Below are work function, density of states near the Fermi level and surface energy of 8 films with (110) faces. All values come from r2SCAN calculations run in VASP 6.6.1.

| crystal | crystal structure | film | work function (eV) | DOS within 0.2 eV of the Fermi level (states/eV per atom) | surface energy (J/m²) |
|---|---|---|---|---|---|
| TaMoN(110) | P4/nmm | 4.3 Å | 3.78 | 0.49 | 2.4 |
| ZnCdPt2(110) | P4/mmm | 6.1 Å | 4.70 | 0.28 | 1.5 |
| PtSi(110) | Pnma | 9.1 Å | 4.87 | 0.30 | 1.5 |
| NiH(110) | rock salt | 11.7 Å | 4.43 | 0.49 | 1.8 |
| NbO(110) | Pm-3m | 9.9 Å | 3.06 | 0.56 | 2.7 |
| Ta8Co(110) | I4/mmm | 13.5 Å | 4.85 | 0.90 | 2.6 |
| InAs(110) | rock salt | 16.0 Å | 4.75 | 0.53 | 0.6 |
| TiRu(110) | CsCl type | 6.5 Å | 4.63 | 0.66 | 2.8 |

The density of states near the Fermi level and the surface energy tend to rise together, with some exceptions. The comparison between InAs(110) and TaMoN(110) breaks the pattern. The density of states near the Fermi level is 0.53 states/eV per atom for InAs(110) and 0.49 states/eV per atom for TaMoN(110), but the surface energy of InAs(110), 0.6 J/m², is lower than the 2.4 J/m² found for TaMoN(110). Ta8Co(110) has the highest density of states near the Fermi level (0.90 states/eV per atom), ZnCdPt2(110) the lowest (0.28 states/eV per atom).